The values in the table come from LDA calculations in CP2K 2026.2 and give the lattice parameter b and effective hole mass of 7 crystals of space group Immm.

| crystal | b (Å) | hole mass (mₑ) |
|---|---|---|
| SiGeSn2O8 | 6.2678 | 1.423 |
| Mg3Cd2O5 | 4.4211 | 1.461 |
| Sc4InN5 | 4.4718 | 0.437 |
| Sc2AlN3 | 4.3784 | 0.394 |
| Y2AlN3 | 4.7422 | 0.423 |
| AlIn2N3 | 4.4922 | 0.507 |
| Al2GaN3 | 4.0770 | 0.686 |

Mg3Cd2O5 has the largest effective hole mass in the table, 1.461 mₑ, and Sc2AlN3 has the smallest, 0.394 mₑ. In this table, the lattice parameter b does not follow the effective hole mass in any clear way. For the crystals that contain aluminium, 4 in number, the mean effective hole mass is 0.503 mₑ, while the remaining crystals average 1.107 mₑ.